### Overview of work function and density of states near the Fermi level in films with (001) faces

Here you will find 11 films with (001) faces together with their work function and density of states near the Fermi level. Every value comes from a PBEsol calculation run in CP2K 2026.2. Before these calculations, the crystal structures had been relaxed with PBE.

\begin{tabular}{lrrrr}
\hline
crystal & crystal structure & film & work function (eV) & DOS within 0.2 eV of the Fermi level (states/eV per atom) \\
\hline
Hf2TiN3(001) & I4/mmm & 6.7 Å & 2.43 & 0.4 \\
TiN(001) & rock salt & 4.2 Å & 2.69 & 0.5 \\
Fe(001) & bcc & 4.2 Å & 3.45 & 1.1 \\
Nb4N5(001) & I4/m & 8.6 Å & 3.47 & 0.4 \\
Mo(001) & bcc & 4.7 Å & 4.06 & 2.2 \\
TiTa2C3(001) & Immm & 18.8 Å & 4.23 & 0.3 \\
Al2Cu(001) & C2/m & 9.0 Å & 4.43 & 0.3 \\
TiSi(001) & Pnma & 5.0 Å & 4.45 & 1.2 \\
Ru(001) & fcc & 21.0 Å & 5.10 & 1.3 \\
Ta2Au(001) & – & 10 Å, Au at the surface & 5.18 & 0.9 \\
CuAu4(001) & C2/m & 17.5 Å & 5.22 & 0.3 \\
\hline
\end{tabular}

For these crystals, work function and density of states near the Fermi level vary largely independently of each other.